Crystals that contain indium: volume per atom, formation energy and elastic constant C11

Below you'll find 11 crystals that contain indium with their volume per atom, formation energy and elastic constant C11. These are calculated values. The method was PBEsol, run in VASP.

<table>
<tr><th>crystal</th><th>volume per atom (Å³)</th><th>formation energy (eV/atom)</th><th>C11 (GPa)</th></tr>
<tr><td>Ga3InN4 (P-43m)</td><td>12.32</td><td>-0.43</td><td>239.68</td></tr>
<tr><td>ScInCdO4 (R3m)</td><td>13.71</td><td>-2.14</td><td>210.17</td></tr>
<tr><td>Y2AlInN4 (P-4m2)</td><td>14.65</td><td>-1.05</td><td>219.94</td></tr>
<tr><td>Li2InRh (F-43m)</td><td>15.07</td><td>-0.36</td><td>94.72</td></tr>
<tr><td>InAg2Ge (Heusler)</td><td>18.95</td><td>0.14</td><td>75.37</td></tr>
<tr><td>In2Rh (I4/mcm)</td><td>19.55</td><td>-0.34</td><td>138.45</td></tr>
<tr><td>In3Pd (Cu3Au type)</td><td>20.59</td><td>-0.09</td><td>94.96</td></tr>
<tr><td>InCd2CuS4 (I-42m)</td><td>22.73</td><td>-0.56</td><td>82.96</td></tr>
<tr><td>MgGaInSe4 (R3m)</td><td>25.28</td><td>-0.65</td><td>76.09</td></tr>
<tr><td>Ga3In2SbAs4 (I-4m2)</td><td>25.97</td><td>-0.19</td><td>102.87</td></tr>
<tr><td>RbCaInP2 (P-4m2)</td><td>33.27</td><td>-0.53</td><td>50.89</td></tr>
</table>

The elastic constant C11 ranges from 50.89 GPa for RbCaInP2 to 239.68 GPa for Ga3InN4. Elastic constant C11 and volume per atom mostly move in opposite directions. Where the elastic constant C11 is higher, the volume per atom is usually smaller. Against this, Ga3In2SbAs4 has a higher elastic constant C11 than InAg2Ge (102.87 GPa against 75.37 GPa). Its volume per atom, 25.97 Å³, is larger than that of InAg2Ge, 18.95 Å³.